**Table of films with (0001) faces with computed surface energy and mean nearest-neighbour distance**

For 12 films with (0001) faces, we calculated surface energy and mean nearest-neighbour distance with PET-MAD-S 1.6+D3(BJ) as implemented in UPET 0.3.1, and the results are collected below.

```
crystal       crystal structure    film  surface energy (J/m²)  mean nearest-neighbour distance (Å)
MoSn2(0001)              P6_222  12.3 Å                  1.357                                 2.79
In2S3(0001)                R-3c   8.7 Å                  0.262                                 2.57
WSi2(0001)               P6_222  11.0 Å                  2.296                                 2.51
LuF3(0001)                P-3c1  10.3 Å                  0.774                                 2.23
Sc2O3(0001)               P-3m1   5.5 Å                  0.883                                 2.11
Rh2O3(0001)                R-3c   9.2 Å                  1.978                                 1.97
Ga2O3(0001)                R-3c   6.7 Å                  1.368                                 1.86
AlGaO3(0001)                R-3  13.3 Å                  1.464                                 1.85
Ge3N4(0001)              P6_3/m   6.2 Å                  2.369                                 1.77
Al2O3(0001)                R-3c   4.3 Å                  2.191                                 1.73
B6P(0001)                  R-3m   7.9 Å                  3.394                                 1.72
Si3N4(0001)              P6_3/m   5.9 Å                  3.124                                 1.65
```

- If you compare crystals two at a time, the one with the higher surface energy mostly has the smaller mean nearest-neighbour distance.
- Look at WSi2(0001) and Ga2O3(0001) to see that the rule is not strict: WSi2(0001) has a higher surface energy (2.296 J/m² against 1.368 J/m²), but a larger mean nearest-neighbour distance (2.51 Å against 1.86 Å).
- The surface energy runs from 0.262 J/m² for In2S3(0001) up to 3.394 J/m² for B6P(0001).